Below are 10 crystals of three elements. For each, the elastic constant C12, band gap and Young's modulus were calculated. The calculations used PBE in the unnamed code.

| crystal | structure | C12 (GPa) | band gap (eV) | Young's modulus (GPa) |
|---|---|---|---|---|
| CdSn3Te4 | Pm-3m | 10.22 | 0.00 | 59 |
| GaIn4Sb5 | I-4m2 | 16.65 | 0.00 | 52 |
| GaIn4As5 | I-4m2 | 21.18 | 0.00 | 69 |
| In3As2P | I-4m2 | 22.68 | 0.00 | 69 |
| LaMgGa | P-62m | 26.94 | 0.00 | 82 |
| CeSnO4 | I4_1/amd | 70.96 | 1.56 | 92 |
| LaZnPt2 | P4/mmm | 86.83 | 0.00 | 68 |
| MgGeO3 | R-3 | 127.52 | 3.66 | 233 |
| NiCu6Pt | Fm-3m | 143.46 | 0.00 | 142 |
| Mn2CoSi | F-43m | 178.97 | 0.00 | 264 |

The Young's modulus ranges from 52 GPa for GaIn4Sb5 to 264 GPa for Mn2CoSi. Where the Young's modulus is higher, the elastic constant C12 is mostly higher too. Check LaMgGa and LaZnPt2 for yourself. LaMgGa has the higher Young's modulus (82 GPa, against 68 GPa for LaZnPt2), yet its elastic constant C12 (26.94 GPa) is lower than that of LaZnPt2 (86.83 GPa). Averaged over the 3 crystals that contain indium, the Young's modulus is 63 GPa. Averaged over the others, it is 134 GPa.